# Calculated substitution energy and maximum gap near the Fermi level of titanium-doped crystals

Values of substitution energy and maximum gap near the Fermi level are given for 11 titanium-doped crystals. All were calculated with PBE in VASP.

| crystal | crystal structure | defect | substitution energy (eV) | max. gap near the Fermi level (eV) |
|---|---|---|---|---|
| NbFeSb | half-Heusler | Ti-doped, cell of 24 atoms | -0.11 | 0.487 |
| Sc2GaInN4 | I4/mmm | Ti-doped, cell of 32 atoms | -3.46 | 0.522 |
| YSc2In2N5 | R3m | Ti-doped, cell of 40 atoms | 0.72 | 0.995 |
| Li2NbBiO6 | R3 | Ti-doped, cell of 40 atoms | 1.57 | 1.430 |
| SnO2 | Cmmm | Ti-doped, −2.4% biaxial strain in the (110) plane, cell of 24 atoms | -4.15 | 1.554 |
| TaNbO5 | Pm | Ti-doped, cell of 28 atoms | 1.20 | 1.824 |
| AlInO3 | R32 | Ti-doped, cell of 40 atoms | 0.57 | 2.292 |
| ZrHfO4 | Cmmm | Ti-doped, cell of 24 atoms | 1.79 | 2.655 |
| Li2TaNbO6 | R3 | Ti-doped, cell of 40 atoms | 2.38 | 3.349 |
| ZrO2 | P4_2/nmc | Ti-doped, cell of 24 atoms | 1.43 | 3.470 |
| LuTaO4 | P2/c | Ti-doped, cell of 24 atoms | 2.40 | 3.765 |

Where the maximum gap near the Fermi level is larger, the substitution energy is mostly higher as well. The tendency does not hold in every case. Compare Ti-doped AlInO3 and Ti-doped Li2NbBiO6: the former has the larger maximum gap near the Fermi level (2.292 eV against 1.430 eV), but its substitution energy is lower (0.57 eV against 1.57 eV). The largest maximum gap near the Fermi level in the table belongs to Ti-doped LuTaO4 (3.765 eV), the smallest maximum gap near the Fermi level to Ti-doped NbFeSb (0.487 eV). All defects are in the neutral charge state, and their energies are given for exchange of atoms with the pure elements.